PySCF 2.15.1 was used with LDA to calculate band gaps. The calculations cover 9 crystals that contain calcium. The table below gives the results. The calculations start from structures that had already been relaxed with r2SCAN. The mean atomic mass is fixed by the composition. The calculations play no part in it.

```
crystal,structure,band gap (eV),mean atomic mass (u)
CaTiO3,R-3,3.66,27
CaLaAuSi3,Amm2,0.00,77
Ca2AgSb,Heusler,0.00,77
Ca2CdO3,P-3m1,2.33,40
CaAlNO,Pmc2_1,1.77,24
Ca2ZnO3,P-3m1,2.99,32
SrCaTi2O6,R3,3.59,32
CaF2,P-62m,6.81,26
SrCa2Te3,P-3m1,1.52,92
```

Crystals with a larger band gap mostly have a lower mean atomic mass. The tendency does not hold for every pair. For SrCaTi2O6, the band gap is larger than for CaAlNO (3.59 eV and 1.77 eV), but the mean atomic mass is higher (32 u and 24 u).